### Volume per atom, bulk modulus, maximum zone-centre phonon frequency without LO shift and Debye temperature of crystals that contain niobium

Listed below are volume per atom, bulk modulus, maximum zone-centre phonon frequency without LO shift and Debye temperature of 9 crystals that contain niobium. All values were calculated with PET-OMat-S using UPET 0.3.1.

| crystal | structure | volume per atom (Å³) | bulk modulus (GPa) | max. phonon at Γ, no LO shift (cm⁻¹) | elastic Debye temperature (K) |
|---|---|---|---|---|---|
| NbMo | Cmm2 | 17.0 | 207.83 | 235 | 323.78 |
| TaNb2AsP2 | Cm | 16.6 | 183.21 | 395 | 453.41 |
| NaNbCrS4 | P2/m | 20.9 | 41.35 | 373 | 314.95 |
| Nb3Al3Ru2 | Pmm2 | 15.9 | 171.70 | 336 | 392.11 |
| Ta3NbC4 | Pm-3m | 11.3 | 310.97 | 586 | 548.60 |
| TiNbAl6 | C2/m | 15.9 | 114.69 | 342 | 608.76 |
| NbRh3 | Cu3Au type | 14.8 | 239.89 | 205 | 468.44 |
| TiNbRu2 | P4/mmm | 15.3 | 216.91 | 290 | 396.60 |
| ScNbGe2 | Amm2 | 18.2 | 108.82 | 274 | 300.19 |

Where the bulk modulus is higher, the volume per atom is mostly smaller. An exception is NbMo. Its bulk modulus, 207.83 GPa, is higher than that of TiNbAl6, 114.69 GPa, but its volume per atom, 17.0 Å³, is larger than the 15.9 Å³ of TiNbAl6.